# On the effective electron mass, band gap and lattice parameter a of crystals of space group I-4

For 11 crystals of space group I-4, the table gives the effective electron mass, band gap and lattice parameter a. The values come from calculations with LAK, carried out in VASP 6.6.1.

| crystal | electron mass (mₑ) | band gap (eV) | a (Å) |
|---|---|---|---|
| AlGaCdSe4 | 0.2 | 2.370 | 5.92 |
| Ba2WTeO8 | 0.9 | 3.941 | 5.71 |
| LiAgB2S4 | 0.5 | 2.716 | 5.49 |
| BeTeO4 | 0.6 | 3.535 | 4.91 |
| Ca2WTeO8 | 1.1 | 3.803 | 5.29 |
| BeSeO4 | 0.7 | 5.132 | 4.65 |
| WMoPb2O8 | 1.2 | 3.364 | 5.50 |
| SiGeO4 | 0.5 | 5.324 | 4.97 |
| SnSiO4 | 0.5 | 3.944 | 5.25 |
| BeSO4 | 0.6 | 7.786 | 4.46 |
| Sr2WTeO8 | 1.0 | 3.873 | 5.49 |

- The lattice parameter a is largest for AlGaCdSe4 (5.92 Å). It is smallest for BeSO4 (4.46 Å).
- Crystals with a larger lattice parameter a tend to have a smaller band gap.
- The tendency does not hold for Ba2WTeO8 and BeTeO4. Although the lattice parameter a is larger for Ba2WTeO8, at 5.71 Å compared with 4.91 Å, its band gap of 3.941 eV is larger than the 3.535 eV of BeTeO4.
- Averaged over the 3 crystals that contain beryllium, the lattice parameter a is 4.67 Å. For the remaining crystals the mean is 5.45 Å.
- The lattice parameter a climbs steadily in the series Ca2WTeO8 5.29 Å, Sr2WTeO8 5.49 Å, Ba2WTeO8 5.71 Å, in which one element descends its group.